### Computed density of states near the Fermi level and work function: films with (100) faces

We calculated the density of states near the Fermi level and work function for 13 films with (100) faces and collected the results in the table below. The method was rSCAN, and the program was GPAW. We did not relax the structures in this step. They had already been relaxed with PBEsol.

| crystal | crystal structure | film | DOS within 0.2 eV of the Fermi level (states/eV per atom) | work function (eV) |
|---|---|---|---|---|
| NbAl2Ru(100) | I-4m2 | 7.9 Å | 0.366 | 4.48 |
| BaLi2Ga2(100) | I4/mmm | 9.9 Å | 0.406 | 2.84 |
| In4Au(100) | C2/m | 6.0 Å | 0.447 | 4.09 |
| W3BiP2(100) | – | 8 Å, Bi at the surface | 0.483 | 4.54 |
| WP(100) | – | 8 Å, P at the surface | 0.499 | 5.07 |
| NbAl3(100) | – | 8 Å, Al at the surface | 0.558 | 4.46 |
| CoP(100) | – | 8 Å, P at the surface | 0.559 | 5.30 |
| LaCu2Si2(100) | I4/mmm | 6.2 Å | 0.563 | 3.99 |
| PtGe2(100) | Pnnm | 8.6 Å | 0.592 | 4.97 |
| WMoN(100) | I-4m2 | 4.2 Å | 0.806 | 4.09 |
| TiTaCo2Si2(100) | Pmn2_1 | 7.3 Å | 0.987 | 4.69 |
| ZrTi(100) | – | 8 Å, Ti at the surface | 1.037 | 3.29 |
| Zr5Ti3Nb2(100) | – | 8 Å, Nb at the surface | 1.188 | 3.53 |

Sorting the crystals by work function did not put the density of states near the Fermi level in any clear order. It was also useful to average by group. For the 3 crystals that contain titanium, the mean density of states near the Fermi level came to 1.071 states/eV per atom, compared with 0.528 states/eV per atom for the remaining crystals.